A computational survey of lattice parameter c and mean nearest-neighbour distance in crystals of space group Pmc2_1 that contain germanium

Here I report calculated lattice parameter c and mean nearest-neighbour distance for 13 crystals of space group Pmc2_1 that contain germanium. All values come from PET-OMat-S calculations carried out in UPET.

| crystal | c (Å) | mean nearest-neighbour distance (Å) |
|---|---|---|
| NiRuGe2 | 5.78 | 2.41 |
| FeNiGe2 | 5.56 | 2.35 |
| Co2SiGe | 5.35 | 2.31 |
| Hf2SiGe | 6.98 | 2.63 |
| CoNiGe2 | 5.37 | 2.35 |
| Co4SiGe | 4.95 | 2.33 |
| CoPdGe2 | 5.56 | 2.40 |
| SiGeSn2N4 | 5.05 | 1.92 |
| PdPtSiGe | 5.68 | 2.48 |
| V2SiGe | 6.04 | 2.46 |
| Ni2SiGe | 5.32 | 2.32 |
| PtIrGe2 | 5.62 | 2.50 |
| Pd2SiGe | 5.73 | 2.48 |

- I observe a tendency for the mean nearest-neighbour distance to increase along with the lattice parameter c, with some exceptions.
- Compare NiRuGe2 and PtIrGe2. The lattice parameter c of NiRuGe2 is larger (5.78 Å against 5.62 Å), but its mean nearest-neighbour distance is smaller (2.41 Å against 2.50 Å), contrary to the tendency.
- In terms of lattice parameter c, Hf2SiGe (6.98 Å) and Co4SiGe (4.95 Å) mark the two ends of the set.
- Among the crystals, 4 contain cobalt. Their mean lattice parameter c is 5.31 Å, compared with 5.75 Å for the others.